## Gallium vacancies: outward shift of the neighbours, defect formation energy and maximum shift of a host atom

For 20 gallium vacancies, the table gives the outward shift of the neighbours, defect formation energy and maximum shift of a host atom as calculated with MACE-MPA-0+D3(BJ) in MACE.

| crystal | crystal structure | defect | mean outward shift of neighbours (Å) | defect formation energy (eV) | max. shift of a host atom (Å) |
|---|---|---|---|---|---|
| Ga4TeSeS2 | – | Ga vacancy (next to 1 Ga, 2 S and 1 Te), sheet, cell of 31 atoms | -0.296 | 1.840 | 1.565 |
| Ga2TeSe | – | Ga vacancy (next to 1 Ga and 3 Se), sheet, cell of 63 atoms | -0.388 | 1.727 | 1.367 |
| GaSe | P-6m2 | Ga vacancy (site 2 of 2), cell of 31 atoms | -0.561 | 1.302 | 1.174 |
| Ga8Te2Se3S3 | P1 | Ga vacancy (site 5 of 8), cell of 31 atoms | -0.274 | 2.192 | 1.167 |
| YGaIn2N4 | Cm | Ga vacancy, cell of 31 atoms | 0.340 | 4.755 | 0.893 |
| Ga3Te2Se | – | Ga vacancy (site 6 of 6), sheet, cell of 35 atoms | -0.228 | 1.569 | 0.829 |
| Ga5As3N2 | Imm2 | Ga vacancy (next to 4 As), cell of 29 atoms | -0.333 | 1.577 | 0.546 |
| YGaN2 | P-4m2 | Ga vacancy, cell of 31 atoms | 0.224 | 4.292 | 0.487 |
| InGaZnO4 | R3m | Ga vacancy, cell of 27 atoms | 0.190 | 8.425 | 0.482 |
| Ga2InAs3 | P3m1 | Ga vacancy (site 1 of 4), cell of 35 atoms | -0.235 | 2.776 | 0.361 |
| AlGaSbAs | R3m | Ga vacancy, +0.8% biaxial strain in the (0001) plane, cell of 27 atoms | -0.322 | 1.894 | 0.358 |
| GaInN2 | R3m | Ga vacancy, cell of 27 atoms | 0.239 | 6.563 | 0.330 |
| GaAs | zinc blende | Ga vacancy, cell of 31 atoms | -0.285 | 2.245 | 0.285 |
| Ga3AlAs4 | P3m1 | Ga vacancy (site 2 of 3), cell of 31 atoms | -0.280 | 2.833 | 0.281 |
| Al3Ga2InN6 | Cm | Ga vacancy (site 2 of 2), cell of 35 atoms | 0.165 | 6.931 | 0.249 |
| AlGaCu2O4 | P2/m | Ga vacancy, cell of 31 atoms | 0.158 | 5.315 | 0.194 |
| AlGa2InO6 | R3 | Ga vacancy (site 1 of 2), cell of 39 atoms | 0.169 | 8.877 | 0.193 |
| Al2GaN3 | Cm | Ga vacancy (site 1 of 2), cell of 35 atoms | 0.151 | 6.808 | 0.168 |
| AlGaO3 | R-3 | Ga vacancy, cell of 39 atoms | 0.110 | 9.376 | 0.168 |
| GaAlP2 | R3m | Ga vacancy, cell of 27 atoms | -0.157 | 2.973 | 0.166 |

The defect formation energy and the outward shift of the neighbours tend to rise together. An exception: the Ga vacancy in AlGaO3, with a higher defect formation energy than the Ga vacancy in YGaIn2N4 (9.376 eV against 4.755 eV), has an outward shift of the neighbours of 0.110 Å, which is smaller than the 0.340 Å of the Ga vacancy in YGaIn2N4.

In the table, the Ga vacancy in YGaIn2N4 has the largest outward shift of the neighbours, at 0.340 Å, and the Ga vacancy in GaSe has the smallest outward shift of the neighbours, at -0.561 Å. Mean outward shift of the neighbours: -0.349 Å for the 5 crystals that contain selenium, 0.009 Å for the rest. Defect energies are for neutral defects, with atoms exchanged with the pure elements.